For 12 crystals of space group P4/mmm, the table gives the volume per atom and density obtained from r2SCAN calculations in VASP. Unlike the other columns, the mean atomic mass comes from the formula rather than from the calculations.

| crystal | volume per atom (Å³) | mean atomic mass (u) | density (g/cm³) |
|---|---|---|---|
| Cs2TlAuI6 | 43.79 | 142.86 | 5.4 |
| La2MgCdAg4 | 23.47 | 105.75 | 7.5 |
| LaLuN2 | 16.08 | 85.47 | 8.8 |
| In2SeS | 23.92 | 85.17 | 5.9 |
| LuY2AlN | 21.05 | 78.75 | 6.2 |
| NiMo | 12.93 | 77.32 | 9.9 |
| Ba4Hf5PbO15 | 14.34 | 75.56 | 8.7 |
| Mg4GeSn | 23.64 | 48.09 | 3.4 |
| TiNb2N3 | 10.57 | 45.95 | 7.2 |
| CsLaP2O7 | 12.37 | 40.52 | 5.4 |
| Sc3GaN4 | 11.04 | 32.58 | 4.9 |
| MgCuO2 | 9.20 | 29.96 | 5.4 |

- Of all entries, Cs2TlAuI6 shows the largest volume per atom and MgCuO2 the smallest, with 43.79 Å³ and 9.20 Å³ respectively.
- Taken over the whole table, a larger volume per atom is mostly found together with a higher mean atomic mass.
- With a mean atomic mass of 85.47 u, LaLuN2 exceeds Mg4GeSn (48.09 u) in this respect, yet the volume per atom of LaLuN2, 16.08 Å³, is smaller than that of Mg4GeSn, 23.64 Å³.
- A further case runs counter to this pattern. Of the two, La2MgCdAg4 has the higher mean atomic mass (105.75 u, against 85.17 u for In2SeS), and still its volume per atom is smaller, with 23.47 Å³ compared with 23.92 Å³.
- Of the entries, 3 contain oxygen, and their mean volume per atom is 11.97 Å³, compared with 20.72 Å³ for the remaining crystals.

Calculations of this kind do not show whether all of these crystals can be made, and some exist only on paper.